The outward shift of the neighbours and density of states near the Fermi level of 13 point defects in crystals that contain hafnium were computed at the PBEsol level with the unnamed code. The table below gives the results.

| crystal | crystal structure | defect | mean outward shift of neighbours (Å) | DOS within 0.4 eV of the Fermi level (states/eV per atom) |
|---|---|---|---|---|
| HfZn2 | cubic Laves | Hf-on-Zn antisite, cell of 24 atoms | 0.09 | 0.88 |
| Hf2Cu | I4/mmm | Hf-on-Cu antisite, −0.8% biaxial strain in the (001) plane, cell of 27 atoms | 0.03 | 0.78 |
| ZrHf3Mo8 | R3m | Mo vacancy (site 2 of 4), cell of 35 atoms | -0.09 | 0.72 |
| HfW2 | cubic Laves | Hf vacancy, cell of 23 atoms | 0.00 | 0.70 |
| ZrHf2MoPb2 | Immm | Pb-on-Hf antisite, cell of 36 atoms | 0.06 | 0.63 |
| HfTi4N5 | R-3m | Ti-on-Hf antisite, cell of 40 atoms | -0.04 | 0.40 |
| ZrHfTaSe6 | – | Se vacancy (next to 1 Hf and 2 Zr), sheet, cell of 26 atoms | 0.36 | 0.40 |
| ZrHfTi2N4 | I-4m2 | Ti vacancy (site 2 of 2), cell of 31 atoms | 0.09 | 0.36 |
| Zr2HfTiSi4 | Pm | Zr-on-Ti antisite, cell of 32 atoms | 0.05 | 0.32 |
| HfTaNbC3 | Imm2 | Nb-on-Hf antisite, cell of 30 atoms | -0.02 | 0.30 |
| HfTaNb4N6 | Amm2 | Ta-on-Nb antisite (site 1 of 4), cell of 24 atoms | -0.01 | 0.28 |
| Zr2HfTiSi8 | Cm | Si vacancy (site 7 of 8), cell of 35 atoms | 0.00 | 0.26 |
| Hf4TiC2N3 | R3m | N vacancy (site 1 of 3), cell of 29 atoms | 0.06 | 0.25 |

The highest density of states near the Fermi level in the table belonged to the Hf-on-Zn antisite in HfZn2 (0.88 states/eV per atom), the lowest to the N vacancy in Hf4TiC2N3 (0.25 states/eV per atom). Sorting by the density of states near the Fermi level did not bring the outward shift of the neighbours into any clear order here. The 5 crystals that contain titanium had a mean density of states near the Fermi level of 0.32 states/eV per atom. The others had a mean of 0.59 states/eV per atom.